Calculations with r2SCAN in GPAW were carried out for 9 crystals that contain ruthenium. The table gives the resulting density of states near the Fermi level, Fermi velocity, maximum zone-centre phonon frequency without LO shift and volume per atom.

| crystal | DOS within 0.2 eV of the Fermi level (states/eV per atom) | mean Fermi velocity (×10⁵ m/s) | max. phonon at Γ, no LO shift (cm⁻¹) | volume per atom (Å³) |
|---|---|---|---|---|
| Al2CuRu (P4/mmm) | 0.4 | 6.654 | 362 | 13.1 |
| MnRu (CsCl type) | 0.5 | 6.009 | 228 | 13.5 |
| Li2AlRu (F-43m) | 0.4 | 5.893 | 455 | 13.3 |
| AlRu (CsCl type) | 0.8 | 5.702 | 323 | 13.4 |
| RuMo (WC type) | 0.9 | 5.260 | 140 | 14.6 |
| GaRu (CsCl type) | 0.8 | 5.122 | 219 | 13.5 |
| PtRu (R-3m) | 1.4 | 4.460 | 208 | 14.5 |
| LiCrRu2 (Heusler) | 0.8 | 3.706 | 517 | 12.2 |
| NbRu (CsCl type) | 1.5 | 3.230 | 124 | 15.8 |

In general, the volume per atom is smaller where the maximum zone-centre phonon frequency without LO shift is higher, with some exceptions. Not every pair follows the trend, however. Li2AlRu has a higher maximum zone-centre phonon frequency without LO shift than Al2CuRu, with 455 cm⁻¹ compared with 362 cm⁻¹, but its volume per atom of 13.3 Å³ is larger than the 13.1 Å³ of Al2CuRu. At the two ends of the range in maximum zone-centre phonon frequency without LO shift are NbRu, with 124 cm⁻¹, and LiCrRu2, with 517 cm⁻¹.